# Table of mean nearest-neighbour distance and lattice parameter c, crystals of space group R32 that contain gold

Calculations with PBE in SIESTA 5.4.2 were carried out for 7 crystals of space group R32 that contain gold. The table gives the resulting mean nearest-neighbour distance and lattice parameter c.

| crystal | mean nearest-neighbour distance (Å) | c (Å) |
|---|---|---|
| Au5Sn | 2.9465 | 14.602 |
| Ba2Au3Sb3O8 | 2.3186 | 11.239 |
| AlAu5 | 2.9097 | 14.389 |
| Ba2Au3Bi3O8 | 2.3471 | 11.397 |
| Mg5Au | 3.0396 | 14.870 |
| Ba2Sc3Au3O8 | 2.1299 | 11.117 |
| Au5Sb | 2.9447 | 14.347 |

- There is a general tendency for the mean nearest-neighbour distance to be larger in crystals whose lattice parameter c is larger.
- The tendency does not hold for AlAu5 and Au5Sb. Although the lattice parameter c of AlAu5 is larger (14.389 Å, compared with 14.347 Å), its mean nearest-neighbour distance of 2.9097 Å is smaller than the 2.9447 Å of Au5Sb.
- The largest lattice parameter c in the table belongs to Mg5Au, at 14.870 Å. The smallest belongs to Ba2Sc3Au3O8, at 11.117 Å.
- The 3 crystals that contain oxygen have a mean lattice parameter c of 11.251 Å, the remaining ones a mean of 14.552 Å.